**Crystals of space group I4_1/a: calculated elastic constant C13, Debye temperature and lattice parameter a**

Using UPET 0.3.1 with PET-OMAD-S, we calculated the elastic constant C13, Debye temperature and lattice parameter a of 10 crystals of space group I4_1/a, and the results are collected in the table.

```
crystal  C13 (GPa)  elastic Debye temperature (K)  a (Å)
RbTcO4        14.3                         189.43   5.82
NaIO4         18.2                         232.47   5.38
BaWO4         41.6                         255.14   5.62
SrWO4         42.9                         296.63   5.41
CaWO4         47.5                         305.35   5.22
SrMoO4        44.0                         356.11   5.38
ZrHfO4        60.7                         452.61   5.05
HfGeO4       138.0                         512.06   4.84
HfSiO4       152.1                         598.04   4.71
ZrSiO4       147.9                         705.72   4.73
```

Crystals with a higher Debye temperature mostly have a higher elastic constant C13 as well, though not without exceptions. Consider SrMoO4 and CaWO4. Although the Debye temperature of SrMoO4 is higher (356.11 K against 305.35 K), its elastic constant C13 is lower: 44.0 GPa against 47.5 GPa. HfSiO4 has the highest elastic constant C13 in the table, at 152.1 GPa, and RbTcO4 the lowest, at 14.3 GPa.